**The density and volume per atom of crystals that contain bismuth**

The following table gathers calculated density and volume per atom for 6 crystals that contain bismuth. The calculations were performed in Quantum ESPRESSO at the WC level. It should be borne in mind that the mean atomic mass follows from the formula rather than from the calculations.

\begin{tabular}{lrrr}
\hline
crystal & density (g/cm³) & mean atomic mass (u) & volume per atom (Å³) \\
\hline
KBi2 (cubic Laves) & 7.23 & 152 & 34.983 \\
Al2InBi3 (P3m1) & 6.49 & 133 & 33.953 \\
CaMg2Bi2 (P-3m1) & 5.70 & 101 & 29.500 \\
Sr3BiN (Pm-3m) & 5.82 & 97 & 27.730 \\
GeBiSbS4 (I-4m2) & 5.38 & 76 & 23.451 \\
NaLiBi2O6 (R32) & 7.00 & 54 & 12.899 \\
\hline
\end{tabular}

Ranking the crystals by mean atomic mass gives precisely the ranking by volume per atom, without a single exception. The volume per atom is largest for KBi2, with 34.983 Å³, and smallest for NaLiBi2O6, with 12.899 Å³.